## Mean nearest-neighbour distance and density of states near the Fermi level computed for a set of films with (10-10) faces that contain nitrogen

This table collects calculated mean nearest-neighbour distance and density of states near the Fermi level for 11 films with (10-10) faces that contain nitrogen, obtained with PBE in Quantum ESPRESSO 7.5.

| crystal | crystal structure | film | mean nearest-neighbour distance (Å) | DOS within 0.2 eV of the Fermi level (states/eV per atom) |
|---|---|---|---|---|
| HfTi2N3(10-10) | P-3m1 | 5.4 Å | 1.958 | 0.53 |
| Ti2NbCN2(10-10) | P-3m1 | 5.3 Å | 1.988 | 0.79 |
| TaNb2N3(10-10) | P-62m | 4.5 Å | 2.028 | 0.73 |
| ZrTi2N3(10-10) | P-3m1 | 8.0 Å | 2.033 | 0.55 |
| MoN(10-10) | P6_3/mmc | 4.9 Å | 2.076 | 0.51 |
| Ta2NbN3(10-10) | P-62m | 8.9 Å | 2.154 | 0.52 |
| NbN(10-10) | NiAs type | 7.8 Å | 2.156 | 0.47 |
| TaN(10-10) | NiAs type | 7.6 Å | 2.174 | 0.49 |
| Zr2NbN3(10-10) | – | 8 Å, Nb at the surface | 2.213 | 0.41 |
| HfN(10-10) | NiAs type | 10.9 Å | 2.231 | 0.39 |
| ZrN(10-10) | NiAs type | 11.1 Å | 2.253 | 0.40 |

Of all entries, Ti2NbCN2(10-10) has the highest density of states near the Fermi level (0.79 states/eV per atom) and HfN(10-10) the lowest density of states near the Fermi level (0.39 states/eV per atom). A higher density of states near the Fermi level mostly goes with a smaller mean nearest-neighbour distance in this table. TaNb2N3(10-10) and HfTi2N3(10-10) are one exception to this tendency: TaNb2N3(10-10) has the higher density of states near the Fermi level (0.73 states/eV per atom against 0.53 states/eV per atom), yet its mean nearest-neighbour distance is larger (2.028 Å against 1.958 Å).